The table lists 13 crystals that contain silver. For each crystal it gives the Young's modulus, bulk modulus and Debye temperature. All values were calculated with PET-MAD-S 1.6+D3(BJ) in UPET 0.3.1.

```
crystal        structure  Young's modulus (GPa)  bulk modulus (GPa)  elastic Debye temperature (K)
AgC2N3              Cmcm                     25                  23                         229.21
Ag4I3Cl            Pm-3m                     33                  41                         152.15
AgInTe2            I-42d                     28                  43                         137.02
Ga2CuAgTe3Se          Pc                     49                  51                         195.20
AlGaAg2Se4           I-4                     46                  56                         206.14
YAgSe2              P3m1                     36                  57                         172.47
GaInAg2S4            I-4                     41                  62                         206.55
Cu2AgPSe4          I-42m                     53                  65                         224.06
La6Ag2SiGeS14         P3                     80                  65                         296.27
YAgS2               P3m1                     47                  66                         224.81
AlInAg2W4O16          P2                    103                 111                         323.33
TaAgO3             Fd-3m                    162                 129                         385.72
VAgO3              Fd-3m                    100                 153                         367.35
```

The highest Debye temperature belongs to TaAgO3, with 385.72 K. The lowest belongs to AgInTe2, with 137.02 K. Crystals with a higher Debye temperature mostly have a higher bulk modulus as well. This is a tendency, not a strict rule.

An exception: AgC2N3 has a Debye temperature of 229.21 K, above the 172.47 K of YAgSe2. Its bulk modulus, 23 GPa, is lower than the 57 GPa of YAgSe2. Split the table by whether the crystals contain oxygen. The 3 that do have a mean Debye temperature of 358.80 K. The rest have 204.39 K.